We consider 7 crystals of space group P-6m2. Their mean nearest-neighbour distance, minimum optical phonon frequency and maximum zone-centre phonon frequency without LO shift were calculated at the r2SCAN level with GPAW and are listed in the table. Unlike the other columns, the mean atomic mass is fixed by the formula and was not calculated.

```json
[
  {"crystal": "Sc2BeP2Se", "mean nearest-neighbour distance (Å)": 2.333, "min. optical phonon at Γ (cm⁻¹)": 51, "max. phonon at Γ, no LO shift (cm⁻¹)": 922.46, "mean atomic mass (u)": 40.0},
  {"crystal": "SiGe", "mean nearest-neighbour distance (Å)": 2.385, "min. optical phonon at Γ (cm⁻¹)": 77, "max. phonon at Γ, no LO shift (cm⁻¹)": 471.15, "mean atomic mass (u)": 50.4},
  {"crystal": "SrScGeH", "mean nearest-neighbour distance (Å)": 2.472, "min. optical phonon at Γ (cm⁻¹)": 95, "max. phonon at Γ, no LO shift (cm⁻¹)": 693.02, "mean atomic mass (u)": 51.6},
  {"crystal": "BaScGeH", "mean nearest-neighbour distance (Å)": 2.555, "min. optical phonon at Γ (cm⁻¹)": -203, "max. phonon at Γ, no LO shift (cm⁻¹)": 795.02, "mean atomic mass (u)": 64.0},
  {"crystal": "BaAlSi", "mean nearest-neighbour distance (Å)": 2.862, "min. optical phonon at Γ (cm⁻¹)": 119, "max. phonon at Γ, no LO shift (cm⁻¹)": 414.33, "mean atomic mass (u)": 64.1},
  {"crystal": "BaAlGe", "mean nearest-neighbour distance (Å)": 2.887, "min. optical phonon at Γ (cm⁻¹)": 56, "max. phonon at Γ, no LO shift (cm⁻¹)": 342.89, "mean atomic mass (u)": 79.0},
  {"crystal": "Y4As2Se3", "mean nearest-neighbour distance (Å)": 2.831, "min. optical phonon at Γ (cm⁻¹)": 28, "max. phonon at Γ, no LO shift (cm⁻¹)": 242.78, "mean atomic mass (u)": 82.5}
]
```

As a rule, though not without exceptions, the crystals with the larger mean nearest-neighbour distances also show the higher mean atomic masses. An example that departs from the trend is BaAlSi. Its mean nearest-neighbour distance of 2.862 Å lies above the 2.831 Å of Y4As2Se3, yet its mean atomic mass is lower: 64.1 u against 82.5 u. The mean nearest-neighbour distance ranges from 2.333 Å for Sc2BeP2Se to 2.887 Å for BaAlGe.

A negative value among the phonon frequencies below stands for an imaginary frequency, and it signals that this form of the structure is not stable.